This table lists 13 crystals with the cubic perovskite structure with their mean nearest-neighbour distance, elastic constant C12, elastic constant C11 and Young's modulus. All values were calculated with rigid-ion Morse in LAMMPS 22 Jul 2025.

```
crystal,mean nearest-neighbour distance (Å),C12 (GPa),C11 (GPa),Young's modulus (GPa)
CaGeO3,2.028,155.59,334,313.3
MgTiO3,2.063,111.11,295,257.7
SrGeO3,2.073,158.09,288,280.1
BaSiO3,2.080,188.75,220,204.3
CaTiO3,2.083,121.75,290,263.4
BaGeO3,2.120,159.91,248,245.5
SrTiO3,2.124,125.94,255,242.9
BaTiO3,2.167,130.51,227,223.2
CaSnO3,2.174,81.23,315,235.7
SrSnO3,2.202,88.61,288,232.4
BaSnO3,2.234,97.52,267,230.7
SrZrO3,2.252,71.95,401,255.5
BaZrO3,2.272,82.81,376,262.3
```

The largest mean nearest-neighbour distance in the table belongs to BaZrO3, at 2.272 Å, and the smallest to CaGeO3, at 2.028 Å. On the whole, mean nearest-neighbour distance and elastic constant C12 move in opposite directions: where the mean nearest-neighbour distance is larger, the elastic constant C12 tends to be lower. Not every pair follows this. BaGeO3 has a larger mean nearest-neighbour distance than MgTiO3, 2.120 Å against 2.063 Å, yet its elastic constant C12 is higher: 159.91 GPa against 111.11 GPa.